Crystals of space group Pm-3m that contain oxygen: lattice parameter a and formation energy

This table gives calculated values of the lattice parameter a and formation energy for 12 crystals of space group Pm-3m that contain oxygen. The calculations were carried out with SevenNet-l3i5 in SevenNet 0.13.0.

```
crystal  a (Å)  formation energy (eV/atom)
Mg3ZnO4   4.28                     -2.3545
Mg3SnO    4.32                     -1.0709
Sc3CuO    4.32                     -1.3976
Mg3CdO4   4.45                     -2.1545
Ca3PbO    4.88                     -1.5573
La3AlO    5.04                     -1.3621
SiPb3O    5.07                      0.0273
La3ScO    5.09                     -1.1483
La3InO    5.11                     -1.4553
La3YO     5.20                     -1.1075
CeZr3O8   5.23                     -3.3036
Ce3ZrO8   5.39                     -3.3940
```

In this table, the formation energy and the lattice parameter a show no clear relation to each other.